Minimum direct gaps across crystals that contain gallium

This brief covers 17 crystals that contain gallium. Their minimum direct gaps, as listed in the table, were calculated with LMBJ in VASP. The crystal structures had been relaxed beforehand with r2SCAN. The mean atomic mass is not a calculated result but follows directly from the chemical formula.

| crystal | structure | mean atomic mass (u) | minimum direct gap (eV) |
|---|---|---|---|
| GaSb | wurtzite | 95.74 | 0.72 |
| GaSb | zinc blende | 95.74 | 0.78 |
| GaInAu2S4 | I-42m | 88.34 | 0.46 |
| Ga3Sb2As | Imm2 | 87.94 | 0.75 |
| AlGa2Sb2As | Imm2 | 80.81 | 1.26 |
| AlGaInAs3 | Imm2 | 72.72 | 1.36 |
| GaInAg2S4 | I-42m | 66.07 | 1.61 |
| Ga3As2P | I-4m2 | 65.00 | 1.92 |
| AlGaSe2 | I4/mcm | 63.66 | 0.51 |
| GaAlAs2 | Pmn2_1 | 61.64 | 1.78 |
| GaInCu2S4 | I-42m | 54.98 | 0.92 |
| Ga3In2N5 | I-4m2 | 50.88 | 1.65 |
| AlGaInP3 | Imm2 | 50.74 | 2.31 |
| AlGa2AsP2 | Imm2 | 50.55 | 2.57 |
| GaAlP2 | Pmn2_1 | 39.66 | 2.31 |
| Ga2O3 | C2/m | 37.49 | 4.88 |
| GaAlN2 | Pmn2_1 | 31.18 | 4.08 |

Crystals with a larger minimum direct gap tend to have a lower mean atomic mass. AlGa2Sb2As and AlGaSe2 run against this tendency. The minimum direct gap of AlGa2Sb2As is larger (1.26 eV against 0.51 eV), yet its mean atomic mass is higher (80.81 u against 63.66 u). The 4 crystals that contain antimony have a mean minimum direct gap of 0.88 eV, compared with 2.03 eV for the rest.